The table covers 15 films that contain zinc. Each row gives the surface energy and band gap as calculated with PBEsol in the unnamed code.

```
crystal            crystal structure    film  surface energy (J/m²)  band gap (eV)
Zn2GaNO2(100)                 Cmc2_1  14.4 Å                  0.861            1.3
ZnCdTe2(11-20)                  P3m1   6.6 Å                  0.256            1.9
Mg2Zn2CdTe5(010)                Imm2   6.7 Å                  0.349            1.7
Zn5Au(10-10)                   P-62m  16.5 Å                  1.096            0.0
ZnGa2S4(101)                   I-42m  18.6 Å                  0.620            1.9
Sr2ZnAsP(110)                 Cmc2_1  12.2 Å                  0.954            0.7
ZnCdSe2(11-20)                  P3m1   8.2 Å                  0.285            1.8
MgZn4O5(100)                    C2/m   8.7 Å                  2.042            0.0
ZnS(11-20)                    P6_3mc   5.7 Å                  0.542            2.7
Zn3Hg2SeS4(11-20)                R3m   4.0 Å                  0.259            1.9
Mg3Zn2O5(100)                   C2/m  17.3 Å                  2.663            0.0
ZnHgSeS(11-20)                   R3m  16.3 Å                  0.309            0.8
ZnAl3C3(11-20)                   R3m   8.4 Å                  1.894            0.0
ZnHgTeSe(11-20)                 P3m1   6.4 Å                  0.142            1.5
ZnSe(11-20)                 wurtzite   8.0 Å                  0.361            2.2
```

The surface energy and the band gap tend to move in opposite directions in this table. The trend breaks for ZnS(11-20) and ZnHgTeSe(11-20). Although ZnS(11-20) has the higher surface energy of the two (0.542 J/m² and 0.142 J/m²), its band gap is larger, at 2.7 eV against 1.5 eV. For the 3 crystals that contain oxygen, the mean surface energy comes to 1.855 J/m², compared with 0.589 J/m² for all other entries.